Computed formation energy, longitudinal speed of sound and Debye temperature of crystals that contain hafnium

The values of formation energy, longitudinal speed of sound and Debye temperature below were calculated, not measured. They cover 6 crystals that contain hafnium and were obtained with PBEsol in Quantum ESPRESSO.

| crystal | structure | formation energy (eV/atom) | longitudinal speed of sound (km/s) | elastic Debye temperature (K) |
|---|---|---|---|---|
| HfTi2B6 | R-3m | -1.086 | 9.30 | 957 |
| HfNb3C4 | Pm-3m | -0.732 | 7.96 | 703 |
| ZrHfNi4Si4 | Cmmm | -0.856 | 6.32 | 476 |
| HfN | rock salt | -1.955 | 6.09 | 514 |
| HfSiC2 | P-4m2 | 0.022 | 5.53 | 322 |
| HfPt | Cmcm | -1.135 | 4.04 | 243 |

Of all entries, HfSiC2 has the highest formation energy (0.022 eV/atom). HfN has the lowest (-1.955 eV/atom). In these data, the formation energy does not follow the longitudinal speed of sound in any clear way.